Maximum atomic spin moment and formation energy for a set of crystals that contain iron

For 8 crystals that contain iron, maximum atomic spin moment and formation energy were computed at the PBEsol level using VASP 6.6.1 and are summarized in the table. Mean atomic mass is determined by the formula and was not computed. It is not established by these calculations that all listed crystals can be synthesised, and some of them exist only as models.

```
crystal,structure,mean atomic mass (u),max. spin moment of an atom (μB),formation energy (eV/atom)
MnFe5,C2/m,55.7,2.065,0.04
Mn6Ga2Fe6AsP,I-42m,56.9,2.095,-0.14
Cd13Fe,C2/m,108.4,2.106,0.06
Fe6Co4NiPt,C2/m,68.7,2.626,0.01
Fe3Rh3SiGe2,P-6,72.2,2.661,-0.30
Fe3Co3O8,R-3m,33.7,3.066,-1.15
MnFeCoNi9,Amm2,58.2,3.226,-0.05
AlFeF5,Immm,25.4,3.663,-2.81
```

A larger maximum atomic spin moment is mostly accompanied by a lower formation energy. Fe6Co4NiPt deviates from this trend: its maximum atomic spin moment (2.626 μB) exceeds that of Mn6Ga2Fe6AsP (2.095 μB), yet its formation energy (0.01 eV/atom) is higher than that of Mn6Ga2Fe6AsP (-0.14 eV/atom). The maximum atomic spin moment ranges from 2.065 μB for MnFe5 to 3.663 μB for AlFeF5.